### Calculated bulk modulus, mean nearest-neighbour distance and Debye temperature for crystals that contain sulfur

For 14 crystals that contain sulfur, we calculated the bulk modulus, mean nearest-neighbour distance and Debye temperature with PET-OMat-S, using UPET. The results are collected in the following table.

```json
[
  {"crystal": "Sn2SeS (R-3m)", "bulk modulus (GPa)": 50.59, "mean nearest-neighbour distance (Å)": 2.96, "elastic Debye temperature (K)": 227.67},
  {"crystal": "InS (rock salt)", "bulk modulus (GPa)": 52.68, "mean nearest-neighbour distance (Å)": 2.85, "elastic Debye temperature (K)": 216.45},
  {"crystal": "Zr7HfS4 (Cm)", "bulk modulus (GPa)": 113.86, "mean nearest-neighbour distance (Å)": 2.66, "elastic Debye temperature (K)": 336.34},
  {"crystal": "TlAgTeS (P1)", "bulk modulus (GPa)": 37.19, "mean nearest-neighbour distance (Å)": 2.63, "elastic Debye temperature (K)": 151.23},
  {"crystal": "Hg4SeS3 (Pmm2)", "bulk modulus (GPa)": 47.31, "mean nearest-neighbour distance (Å)": 2.61, "elastic Debye temperature (K)": 166.64},
  {"crystal": "Li8TeS3 (Pm-3m)", "bulk modulus (GPa)": 33.21, "mean nearest-neighbour distance (Å)": 2.54, "elastic Debye temperature (K)": 434.21},
  {"crystal": "Sr3Ru2S7 (C2/m)", "bulk modulus (GPa)": 61.78, "mean nearest-neighbour distance (Å)": 2.52, "elastic Debye temperature (K)": 253.48},
  {"crystal": "LiCrS2 (C2/m)", "bulk modulus (GPa)": 59.95, "mean nearest-neighbour distance (Å)": 2.47, "elastic Debye temperature (K)": 447.50},
  {"crystal": "NiS3 (Pmmm)", "bulk modulus (GPa)": 110.65, "mean nearest-neighbour distance (Å)": 2.41, "elastic Debye temperature (K)": 422.98},
  {"crystal": "Fe4Te3S5 (R3)", "bulk modulus (GPa)": 127.69, "mean nearest-neighbour distance (Å)": 2.35, "elastic Debye temperature (K)": 474.65},
  {"crystal": "Mg3Be3Cd2S8 (Cmm2)", "bulk modulus (GPa)": 65.38, "mean nearest-neighbour distance (Å)": 2.30, "elastic Debye temperature (K)": 372.70},
  {"crystal": "ZnCo4CuS8 (F-43m)", "bulk modulus (GPa)": 101.49, "mean nearest-neighbour distance (Å)": 2.26, "elastic Debye temperature (K)": 379.64},
  {"crystal": "LaCrSO2 (P4/mmm)", "bulk modulus (GPa)": 128.97, "mean nearest-neighbour distance (Å)": 2.25, "elastic Debye temperature (K)": 468.37},
  {"crystal": "Ti4CS (I-4m2)", "bulk modulus (GPa)": 122.90, "mean nearest-neighbour distance (Å)": 2.15, "elastic Debye temperature (K)": 441.95}
]
```

The highest Debye temperature in the table belongs to Fe4Te3S5, with 474.65 K, and the lowest to TlAgTeS, with 151.23 K. Crystals with a larger mean nearest-neighbour distance mostly have a lower Debye temperature.

LiCrS2 and ZnCo4CuS8 go against this tendency. With a mean nearest-neighbour distance of 2.47 Å, LiCrS2 is above ZnCo4CuS8 (2.26 Å), while the Debye temperature of LiCrS2, 447.50 K, is higher than that of ZnCo4CuS8, 379.64 K. Li8TeS3 has a mean nearest-neighbour distance of 2.54 Å and Sr3Ru2S7 one of 2.52 Å, nearly the same. The Debye temperature, however, comes out as 434.21 K for Li8TeS3 and 253.48 K for Sr3Ru2S7.

Bear in mind that some of these crystals exist only on paper, and calculations like these don't show which ones can be made.